**Calculated ionisation energy and band gap of films with (11-20) faces that contain nitrogen**

The table lists the ionisation energy and band gap of 11 films with (11-20) faces that contain nitrogen. All values were calculated with HSE06 in VASP 6.6.1. The crystal structures were relaxed beforehand with r2SCAN.

| crystal | crystal structure | film | ionisation energy (eV) | band gap (eV) |
|---|---|---|---|---|
| Li5NCl2(11-20) | R-3m | 3.6 Å | 3.761 | 2.06 |
| ZnMoN2(11-20) | P6_3/mmc | 5.8 Å | 4.243 | 0.80 |
| Sc3AlN4(11-20) | R-3m | 6.2 Å | 4.262 | 2.28 |
| ScAlN2(11-20) | R3m | 9.8 Å | 4.846 | 2.96 |
| ScGaN2(11-20) | P3m1 | 10.1 Å | 4.960 | 2.93 |
| In3P2N(11-20) | P3m1 | 5.9 Å | 5.587 | 1.35 |
| AlIn2P2N(11-20) | P3m1 | 5.8 Å | 5.675 | 1.50 |
| Al2PN(11-20) | R3m | 5.2 Å | 5.728 | 1.70 |
| ScAl3N4(11-20) | P3m1 | 6.4 Å | 5.776 | 3.67 |
| Al2In2P3N(11-20) | P3m1 | 7.7 Å | 5.849 | 1.93 |
| ZnGeN2(11-20) | R3m | 8.0 Å | 6.106 | 1.42 |

In ionisation energy, ZnGeN2(11-20) leads the table with 6.106 eV. Li5NCl2(11-20) comes last with 3.761 eV. The table shows no clear relation between the ionisation energy and the band gap.